**Table of longitudinal speed of sound and Young's modulus: crystals of three elements**

For each of 11 crystals of three elements, the table lists the longitudinal speed of sound and Young's modulus. These are computed values, obtained with LDA as implemented in CP2K.

```
crystal               longitudinal speed of sound (km/s)  Young's modulus (GPa)
HgZnTe2 (P6_3mc)                                    3.24                   49.9
Pb2SeS (R-3m)                                       3.59                   90.2
In3Sb2P (Imm2)                                      3.93                   66.0
In3As2P (Imm2)                                      4.34                   77.2
PbTiO3 (P4mm)                                       4.72                  148.9
Ga2SbP (P-4m2)                                      4.93                  104.9
GaInP2 (P-4m2)                                      5.44                  108.6
MnCoS (half-Heusler)                                5.62                   61.7
ZrTiAl6 (I4mm)                                      7.73                  218.5
SiGeO4 (F-43m)                                      8.75                  116.4
Al3PN2 (Imm2)                                       9.25                  214.2
```

On the whole, a higher Young's modulus goes together with a higher longitudinal speed of sound in this table. The tendency does not hold for Pb2SeS and MnCoS. With 90.2 GPa against 61.7 GPa, Pb2SeS has the higher Young's modulus, but with 3.59 km/s against 5.62 km/s, its longitudinal speed of sound is lower.

Another such case is PbTiO3 compared with GaInP2. The Young's modulus of PbTiO3, 148.9 GPa, is higher than the 108.6 GPa found for GaInP2, yet the longitudinal speed of sound of PbTiO3 (4.72 km/s) is lower than that of GaInP2 (5.44 km/s). The highest Young's modulus in the table belongs to ZrTiAl6, at 218.5 GPa. The lowest belongs to HgZnTe2, at 49.9 GPa.